## Calculated minimum direct gaps for crystals that contain copper

PBE calculations in VASP supply the minimum direct gaps for the 15 crystals that contain copper of this table. All structures come from an earlier relaxation with PBEsol. Unlike the other columns, the mean atomic mass follows directly from the formula.

```
crystal	structure	minimum direct gap (eV)	mean atomic mass (u)
LiCuO2	C2/m	0.7	25.62
RbTiCuN2	P-4m2	1.2	44.98
CuCl	zinc blende	0.7	49.50
ScCuW2O8	C2/c	1.0	50.35
GaCuW2O8	C2/c	0.8	52.41
Nb2CuBiO6	Pmm2	0.4	55.43
InCuW2O8	C2/c	0.7	56.17
Cu4SeO	P-43m	1.2	58.19
ScCuSe2	I-42d	1.3	66.61
Cu6Hg3As4S12	R3	0.4	66.70
GaCuSe2	I-42d	0.2	72.80
TaTlCu2S4	Ama2	1.7	80.08
Cu5Au3O4	C2	0.3	81.05
Cu5AuBr6	P3m1	0.2	82.84
Cu5AuI6	P3m1	0.9	106.34
```

In this table, the mean atomic mass and the minimum direct gap show no clear relation.